# Band gaps for crystals of four elements

Using the unnamed code with HSE06, we calculated the band gaps of 11 crystals of four elements, and the results are collected in the table. Relaxation of the structures had been done with r2SCAN+D3(BJ) ahead of these runs. Unlike the other columns, the mean atomic mass comes directly from the formula, not from calculation.

```
crystal      structure  band gap (eV)  mean atomic mass (u)
BiSbTe2S           R3m            0.5                 123.6
W2MoTe3Se3          Cm            1.3                 120.4
GaTlSeS          P-6m2            0.6                  96.3
GaHgSeS          P-6m2            0.7                  95.3
Zr3Te2Se2S2         C2            0.7                  83.4
HfSn2Se2S4        P3m1            1.4                  78.0
NaGaTeSe         P-6m2            0.0                  74.8
GaInSeS          P-6m2            1.6                  73.9
AlB3SbN3          Pmm2            0.0                  27.9
GaB5AsN5            P1            0.0                  22.4
AlB3AsN3          Pmm2            1.8                  22.0
```

Here, mean atomic mass and band gap show no consistent connection. For NaGaTeSe and GaInSeS, the mean atomic mass hardly differs (74.8 u against 73.9 u), while the band gap does (0.0 eV against 1.6 eV).